In this table, 10 point defects in crystals that contain zirconium appear with their density of states near the Fermi level and defect formation energy. None of the numbers were measured. All were calculated with PBEsol in Quantum ESPRESSO.

```
crystal,crystal structure,defect,DOS within 0.4 eV of the Fermi level (states/eV per atom),defect formation energy (eV)
Zr2HfNb3N6,Amm2,"H interstitial, cell of 25 atoms",0.288,0.5
Zr2Hf2C3N,R-3m,"O interstitial, cell of 33 atoms",0.188,0.9
ZrTiSi2,P2_1/m,"Si vacancy (next to 2 Si, 3 Ti and 4 Zr), cell of 31 atoms",0.507,3.0
Zr2CuSe4,spinel,"Zr vacancy, cell of 27 atoms",0.212,3.6
Zr4CN3,Pm-3m,"N vacancy, cell of 31 atoms",0.301,3.6
ZrTi3Si8,C222,"Ti vacancy (14-fold site), cell of 35 atoms",0.409,4.3
ZrHf4CN4,R3m,"Hf vacancy (site 2 of 4), cell of 29 atoms",0.237,5.3
ZrMo2,I4_1/amd,"Zr vacancy, −0.8% biaxial strain in the (001) plane, cell of 23 atoms",0.858,5.6
Zr6AlSiC4,P-6m2,"Zr vacancy (site 1 of 3), cell of 35 atoms",0.329,6.3
Zr6C5N,P-3m1,"Zr vacancy (site 1 of 3), cell of 35 atoms",0.207,7.4
```

Sorting the entries by defect formation energy does not put them in any recognisable order of density of states near the Fermi level. The 3 crystals that contain hafnium have a mean defect formation energy of 2.2 eV. For the others, the mean is 4.8 eV. All defects are taken as neutral. Their energies refer to exchange of atoms with the pure elements.